Calculated density, elastic constant C11 and Young's modulus for crystals that contain strontium

For 7 crystals that contain strontium, the table gives the density, elastic constant C11 and Young's modulus as calculated with MACE-MPA-0+D3(BJ) in MACE.

| crystal | structure | density (g/cm³) | C11 (GPa) | Young's modulus (GPa) |
|---|---|---|---|---|
| SrS | rock salt | 3.702 | 123.3 | 87 |
| Sr2YFeO6 | Fm-3m | 5.178 | 223.6 | 157 |
| Sr2ZrPbO6 | Fm-3m | 6.332 | 271.1 | 178 |
| Sr2HfPbO6 | Fm-3m | 7.463 | 283.2 | 197 |
| SrZrO3 | P4/mbm | 5.316 | 231.0 | 225 |
| SrZrO3 | cubic perovskite | 5.179 | 331.7 | 229 |
| BaSrHf2O6 | Fm-3m | 7.866 | 332.9 | 255 |

On the whole, the elastic constant C11 is higher where the Young's modulus is higher. Compare SrZrO3 (P4/mbm) with Sr2ZrPbO6. The Young's modulus of SrZrO3 (P4/mbm) is higher (225 GPa against 178 GPa), while its elastic constant C11 is lower (231.0 GPa against 271.1 GPa). Although SrZrO3 (P4/mbm) and SrZrO3 (cubic perovskite) match closely in Young's modulus, at 225 GPa and 229 GPa, their elastic constant C11 is clearly different, 231.0 GPa against 331.7 GPa. BaSrHf2O6 has the highest Young's modulus in the table, 255 GPa, and SrS the lowest, 87 GPa.